SIESTA calculations at the WC level were carried out for 10 films that contain oxygen, and the resulting electron affinity, band gap and ionisation energy are tabulated below. The geometries used here had been relaxed with PBE.

```
crystal           crystal structure    film  electron affinity (eV)  band gap (eV)  ionisation energy (eV)
HfO2(100)                  P4_2/nmc  14.4 Å                   2.006          3.732                     5.7
ZrO2(100)                  P4_2/nmc   9.1 Å                   2.174          2.842                     5.0
Mg2ZnO3(010)                   Immm   8.6 Å                   2.436          2.583                     5.0
AlGaO3(0001)                    R-3  13.4 Å                   3.106          3.519                     6.6
Na2TaNbO6(11-20)                R-3   8.3 Å                   3.842          2.346                     6.2
ZrHfO4(010)                    Cmmm  13.8 Å                   3.906          3.373                     7.3
Li2TaNbO6(11-20)                R-3   7.8 Å                   4.270          2.602                     6.9
LaNbSi2O8(100)                I-4m2  10.4 Å                   4.590          2.315                     6.9
GaInO3(0001)                    R-3  19.1 Å                   4.720          1.449                     6.2
ZnSnO3(0001)                    R-3  14.3 Å                   5.090          1.674                     6.8
```

Among the crystals listed, HfO2(100) has the largest band gap, at 3.732 eV, and GaInO3(0001) the smallest, at 1.449 eV. The band gap is mostly smaller where the electron affinity is larger.

Against this trend, the band gap of ZrHfO4(010) (3.373 eV) is larger than that of Mg2ZnO3(010) (2.583 eV), even though the electron affinity of ZrHfO4(010) (3.906 eV) is larger than that of Mg2ZnO3(010) (2.436 eV). The tendency is likewise not followed by AlGaO3(0001) and ZrO2(100). The larger electron affinity is found for AlGaO3(0001) (3.106 eV, compared with 2.174 eV for ZrO2(100)), while the band gap of AlGaO3(0001), 3.519 eV, is larger than that of ZrO2(100), 2.842 eV. The electron affinity of Na2TaNbO6(11-20) (3.842 eV) is nearly the same as that of ZrHfO4(010) (3.906 eV), but the band gap differs clearly: 2.346 eV against 3.373 eV.